This table covers 15 crystals that contain sulfur. For each, the shear modulus, mean nearest-neighbour distance and Debye temperature were computed with PET-MAD-S 1.6. UPET was used.

| crystal | shear modulus (GPa) | mean nearest-neighbour distance (Å) | elastic Debye temperature (K) |
|---|---|---|---|
| Rb2Na2Se3S3 (Cm) | 10.3 | 2.608 | 194.02 |
| Zn2Cd3Se2S3 (Cm) | 21.2 | 2.444 | 238.96 |
| Mg2Hg4Se3S3 (P3m1) | 14.9 | 2.561 | 175.13 |
| PbS (rock salt) | 27.5 | 2.992 | 213.93 |
| BaW2S6 (C2/m) | 19.2 | 2.421 | 221.65 |
| Mg4PbS5 (I4/mmm) | 43.7 | 2.574 | 409.16 |
| ZnCd3Te2S2 (Cmm2) | 17.5 | 2.528 | 199.75 |
| Hf3PtS8 (R-3m) | 27.2 | 2.478 | 247.72 |
| SnPbTeS (P4/mmm) | 22.8 | 3.088 | 196.91 |
| Pb4SeS3 (Pmmm) | 25.8 | 2.997 | 203.10 |
| InSbS2O2 (Cmmm) | 40.5 | 2.195 | 355.03 |
| NbRe3Te4S4 (R3m) | 25.8 | 2.495 | 212.30 |
| ScAl2GaS6 (R3) | 39.2 | 2.396 | 438.14 |
| ZrTi7S8 (P-6m2) | 78.6 | 2.493 | 547.54 |
| Zn4TeS3 (Amm2) | 30.5 | 2.377 | 305.43 |

The shear modulus ranges from 10.3 GPa for Rb2Na2Se3S3 to 78.6 GPa for ZrTi7S8. A tendency is seen between shear modulus and Debye temperature. Where the shear modulus is higher, the Debye temperature is mostly higher too. Pb4SeS3 is an exception. Its shear modulus is higher than that of BaW2S6 (25.8 GPa against 19.2 GPa). Yet its Debye temperature, 203.10 K, is lower than that of BaW2S6, 221.65 K. The crystals that contain selenium number 4. A mean shear modulus of 18.1 GPa is found for them, against 33.9 GPa for the rest.